For 8 crystals that contain zinc, we calculated the volume per atom, band gap and formation energy with PBEsol, using VASP, and the results are collected in the table below.

<table>
<tr><th>crystal</th><th>volume per atom (Å³)</th><th>band gap (eV)</th><th>formation energy (eV/atom)</th></tr>
<tr><td>Zn3Cd3Te2Se3S (Cm)</td><td>26.41</td><td>0.82</td><td>-0.5323</td></tr>
<tr><td>Zn4TeSeS2 (Amm2)</td><td>22.08</td><td>0.75</td><td>-0.6268</td></tr>
<tr><td>Sr2ZnAs2 (I4/mmm)</td><td>31.00</td><td>0.24</td><td>-0.8182</td></tr>
<tr><td>Zn4NiCu3 (I4/mmm)</td><td>12.14</td><td>0.00</td><td>-0.1380</td></tr>
<tr><td>Zr4ZnPt (C2/m)</td><td>19.56</td><td>0.00</td><td>-0.4577</td></tr>
<tr><td>Zn2HgPb (F-43m)</td><td>21.40</td><td>0.00</td><td>0.2403</td></tr>
<tr><td>EuZnCdPd (F-43m)</td><td>19.91</td><td>0.00</td><td>-0.3674</td></tr>
<tr><td>HfZnCd (Imma)</td><td>18.00</td><td>0.00</td><td>-0.0340</td></tr>
</table>

There is a broad tendency for the band gap to be larger in crystals whose volume per atom is larger. Compare Sr2ZnAs2 with Zn3Cd3Te2Se3S. The volume per atom is larger for Sr2ZnAs2 (31.00 Å³ against 26.41 Å³), but the band gap of Sr2ZnAs2 is smaller (0.24 eV against 0.82 eV). The values of the volume per atom span from 12.14 Å³, found for Zn4NiCu3, to 31.00 Å³, found for Sr2ZnAs2.